Listed below are 9 crystals of space group Pm with their mean nearest-neighbour distance and density. These are calculated values, obtained with r2SCAN in GPAW. The mean atomic mass is simply derived from the formula and is not a calculated result.

```
crystal        mean atomic mass (u)  mean nearest-neighbour distance (Å)  density (g/cm³)
HfTi2TaSi8                    56.65                                 2.52              6.3
ZrHfTi2Si2Ge2                 70.86                                 2.58              7.1
Ni3PdSi3Ge                    54.92                                 2.31              7.0
Pd2Pt2Si3Ge                   94.99                                 2.44             10.3
LiAuH2S2                      45.01                                 1.71              4.5
RbAuH2S2                      58.10                                 1.81              4.4
In3P2N                        70.07                                 2.33              5.3
Hf2TiNiSi4                    71.98                                 2.44              7.6
Si2Ge5C5                      39.95                                 1.89              5.0
```

Crystals with a larger mean nearest-neighbour distance tend, on the whole, to have a higher density as well. This does not hold for ZrHfTi2Si2Ge2 and Pd2Pt2Si3Ge. The mean nearest-neighbour distance of ZrHfTi2Si2Ge2 is larger, at 2.58 Å against 2.44 Å, but its density is lower, at 7.1 g/cm³ against 10.3 g/cm³. In the table, ZrHfTi2Si2Ge2 has the largest mean nearest-neighbour distance and LiAuH2S2 the smallest mean nearest-neighbour distance, with values of 2.58 Å and 1.71 Å respectively.